Table of calculated work function and density of states near the Fermi level for films with (001) faces

Calculations with LDA in GPAW 26.7.0 were carried out for 8 films with (001) faces. The table gives the resulting work function and density of states near the Fermi level.

| crystal | crystal structure | film | work function (eV) | DOS within 0.2 eV of the Fermi level (states/eV per atom) |
|---|---|---|---|---|
| In(001) | fcc | 9.2 Å | 4.322 | 0.4 |
| Co2NiSi6(001) | Immm | 16.8 Å | 5.154 | 0.4 |
| Ti2Ag(001) | I4/mmm | 6.0 Å | 4.346 | 2.1 |
| YTiO3(001) | Pnma | 5.2 Å | 3.245 | 0.5 |
| Al5Cu(001) | P2/m | 20.0 Å | 4.215 | 0.4 |
| RhSn(001) | P2_13 | 10.2 Å | 4.664 | 0.5 |
| MnSi(001) | P2_13 | 4.4 Å | 4.658 | 0.7 |
| MoSi2(001) | I4/mmm | 11.7 Å | 4.599 | 0.3 |

The work function and the density of states near the Fermi level do not appear to be related in any systematic way here. Among the crystals in the table, 3 contain silicon. Their mean work function is 4.804 eV, while that of the rest is 4.158 eV. The work function ranges from 3.245 eV for YTiO3(001) to 5.154 eV for Co2NiSi6(001).